Calculated substitution energy and distance to the site's neighbours of point defects in crystals that contain nitrogen

The table lists the substitution energy and distance to the site's neighbours of 13 point defects in crystals that contain nitrogen, calculated with MACE-MPA-0 in MACE.

| crystal | crystal structure | defect | substitution energy (eV) | mean distance to neighbours (Å) |
|---|---|---|---|---|
| Sc2Al2InN5 | R3m | Co-doped, cell of 40 atoms | 3.920 | 2.14 |
| YSc3AlN5 | Cm | C-doped, cell of 30 atoms | 3.519 | 2.33 |
| HfTaNb2N4 | P3m1 | S-doped, cell of 32 atoms | 2.846 | 2.37 |
| AlBN2 | R3m | C-doped, cell of 32 atoms | 2.272 | 1.76 |
| Al3GaPN3 | P3m1 | In-doped, cell of 32 atoms | 2.149 | 2.16 |
| AlGa5P3N3 | P3m1 | Si-doped, cell of 36 atoms | 2.114 | 2.47 |
| Hf3TiN4 | Pm-3m | V-doped, cell of 32 atoms | 1.341 | 2.24 |
| GaAlN2 | P3m1 | Ge-doped, cell of 32 atoms | 1.103 | 1.90 |
| Ta2NbN3 | P3 | Mo-doped, cell of 36 atoms | 1.070 | 2.06 |
| Si2GeN4 | P2_1/m | Ga-doped, cell of 28 atoms | 0.449 | 1.89 |
| Sr3MnN3 | P6_3/m | S-doped, cell of 28 atoms | -0.654 | 2.29 |
| In4CN3 | Pm-3m | As-doped, cell of 32 atoms | -0.747 | 2.58 |
| ScInN2 | Cm | O-doped, cell of 36 atoms | -2.871 | 2.25 |

The values of distance to the site's neighbours and substitution energy in the table appear unrelated. Defect energies are given for neutral defects, with atoms exchanged with the pure elements.